**Change in volume per atom and substitution energy of point defects in crystals that contain tellurium**

The change in volume per atom and substitution energy given here for 15 point defects in crystals that contain tellurium are results of r2SCAN+D3(BJ) calculations run in VASP.

| crystal | crystal structure | defect | change in volume (%) | substitution energy (eV) |
|---|---|---|---|---|
| HfTe2 | CdI2 type | Br-doped, cell of 27 atoms | -0.5 | -0.745 |
| TaW3Te2S6 | P3m1 | I-doped, cell of 36 atoms | 0.6 | -0.351 |
| Hf3Te4S2 | P3m1 | I-doped, cell of 36 atoms | -0.3 | -0.277 |
| BiSbTeSe2 | Cm | Cl-doped, cell of 30 atoms | 0.8 | -0.123 |
| Sb2Te2Se | P-1 | Br-doped, cell of 30 atoms | 1.4 | 0.030 |
| As2Te3 | R-3m | Si-doped, cell of 35 atoms | -0.6 | 0.326 |
| TiMoTe2S2 | P3m1 | Cl-doped, cell of 24 atoms | 0.4 | 0.491 |
| Mo2TeSe2S | P3m1 | Sb-doped, cell of 36 atoms | -0.3 | 0.912 |
| Mo4TeSe5S2 | P3m1 | Cl-doped, cell of 36 atoms | 0.2 | 0.996 |
| W4TeSe6S | P3m1 | I-doped, cell of 48 atoms | -0.3 | 1.161 |
| Bi2Te3 | R-3m | As-doped, cell of 35 atoms | -2.1 | 1.170 |
| HfTeS | P3m1 | I-doped, cell of 27 atoms | 3.6 | 1.345 |
| TiTe2 | CdI2 type | Al-doped, cell of 27 atoms | 0.9 | 1.752 |
| ZrTiTeSe3 | Pm | Al-doped, cell of 24 atoms | 0.4 | 1.820 |
| MoTeS | P6_3mc | N-doped, cell of 24 atoms | -1.0 | 1.885 |

I-doped HfTeS has the largest change in volume per atom in the set, 3.6 %, while As-doped Bi2Te3 has the smallest change in volume per atom, -2.1 %. In this set, the substitution energy does not follow the change in volume per atom in any clear way. Defect energies are computed for neutral defects. The atoms involved are exchanged with the pure elements.